## Table of net spin moment per atom, volume per atom and formation energy for crystals of space group P4mm that contain palladium

This table gives calculated net spin moment per atom, volume per atom and formation energy for 10 crystals of space group P4mm that contain palladium. The method is PBE, and the calculations were done in VASP 6.6.1. The mean atomic mass comes from the formula alone, not from the calculations.

```
crystal      mean atomic mass (u)  net moment per atom (μB)  volume per atom (Å³)  formation energy (eV/atom)
Mn5Pd15B                       90                     0.238                 14.95                      −0.225
Ni3PdPt4                      133                     0.445                 13.93                      −0.044
TiFe2Pd                        66                     1.076                 13.65                      −0.233
TiCo2Pd                        68                     0.861                 13.30                      −0.167
Fe2Cu19Pd7                     74                     0.226                 12.91                      −0.083
MnNi2Pd                        70                     1.341                 12.87                      −0.008
Co2Cu4PdPt                     84                     0.492                 12.73                       0.023
Mn2Ni3Pd3N2                    63                     1.007                 12.66                       0.126
Mn2Fe3Ni4Pd                    62                     1.840                 12.27                      −0.021
FeNi9PdPt                      74                     0.770                 11.81                      −0.046
```

The net spin moment per atom mostly runs against the mean atomic mass. A higher mean atomic mass usually comes with a smaller net spin moment per atom. Compare Ni3PdPt4 with Fe2Cu19Pd7. With 133 u against 74 u, Ni3PdPt4 has the higher mean atomic mass. Its net spin moment per atom, however, is larger, at 0.445 μB against 0.226 μB. Mn2Ni3Pd3N2 and Mn2Fe3Ni4Pd have nearly the same mean atomic mass, 63 u and 62 u, but clearly different net spin moments per atom: 1.007 μB and 1.840 μB. The net spin moment per atom ranges from 0.226 μB for Fe2Cu19Pd7 to 1.840 μB for Mn2Fe3Ni4Pd.